## Shear modulus, Poisson's ratio, bulk modulus and Debye temperature of selected crystals of space group Cm

The table lists the shear modulus, Poisson's ratio, bulk modulus and Debye temperature of 10 crystals of space group Cm, calculated at the PET-OMAD-S level with UPET 0.3.1.

| crystal | shear modulus (GPa) | Poisson's ratio | bulk modulus (GPa) | elastic Debye temperature (K) |
|---|---|---|---|---|
| Sc2AsN | 22 | 0.388 | 92 | 300.63 |
| InB2Bi2As | 32 | 0.296 | 68 | 239.27 |
| Mg3ZnO4 | 41 | 0.349 | 123 | 501.13 |
| Sc2AlGaB2N6 | 75 | 0.304 | 166 | 665.88 |
| Ga7Sb4As3 | 31 | 0.254 | 53 | 265.48 |
| Al2B3P4N | 26 | 0.381 | 99 | 438.57 |
| Zn5CdTe3Se3 | 23 | 0.311 | 53 | 226.92 |
| TaNb2W3C5 | 163 | 0.276 | 309 | 521.12 |
| TaNbWMoAs8 | 80 | 0.258 | 139 | 376.42 |
| Mg5TeSeS3 | 43 | 0.227 | 64 | 421.99 |

The bulk modulus generally follows the Debye temperature, being higher in crystals whose Debye temperature is higher. One departure from the trend concerns Al2B3P4N and TaNbWMoAs8: the Debye temperature of Al2B3P4N is higher (438.57 K versus 376.42 K), yet its bulk modulus (99 GPa) is lower than that of TaNbWMoAs8 (139 GPa).